## A comparison of mean nearest-neighbour distance and surface energy across films with (010) faces

For this report I calculated the mean nearest-neighbour distance and surface energy of 10 films with (010) faces, using PET-OMat-S in UPET, and the results are gathered in the table below.

<table>
<tr><th>crystal</th><th>crystal structure</th><th>film</th><th>mean nearest-neighbour distance (Å)</th><th>surface energy (J/m²)</th></tr>
<tr><td>ZnCd2Te2Se(010)</td><td>Imm2</td><td>8.8 Å</td><td>2.6628</td><td>0.213</td></tr>
<tr><td>Ta2O5(010)</td><td>Cmmm</td><td>6.6 Å</td><td>1.9389</td><td>0.652</td></tr>
<tr><td>RuTe2(010)</td><td>Pnnm</td><td>6.4 Å</td><td>2.5865</td><td>0.834</td></tr>
<tr><td>TiNiGe2(010)</td><td>Pmn2_1</td><td>11.8 Å</td><td>2.4949</td><td>1.077</td></tr>
<tr><td>CdGeN2(010)</td><td>Pna2_1</td><td>3.4 Å</td><td>1.8800</td><td>1.167</td></tr>
<tr><td>PdSi(010)</td><td>Pnma</td><td>5.1 Å</td><td>2.4114</td><td>1.168</td></tr>
<tr><td>Ni2Pd(010)</td><td>Immm</td><td>8.8 Å</td><td>2.5095</td><td>2.041</td></tr>
<tr><td>VW2Si6(010)</td><td>Immm</td><td>15.6 Å</td><td>2.5533</td><td>2.253</td></tr>
<tr><td>MnMo(010)</td><td>Cmmm</td><td>8.5 Å</td><td>2.5570</td><td>2.549</td></tr>
<tr><td>VNi2(010)</td><td>Immm</td><td>8.8 Å</td><td>2.4870</td><td>2.806</td></tr>
</table>

The mean nearest-neighbour distance and the surface energy do not appear to be related in any obvious way here. RuTe2(010) (mean nearest-neighbour distance 2.5865 Å) and MnMo(010) (mean nearest-neighbour distance 2.5570 Å) are nearly identical in mean nearest-neighbour distance but not in surface energy, which is 0.834 J/m² and 2.549 J/m² respectively.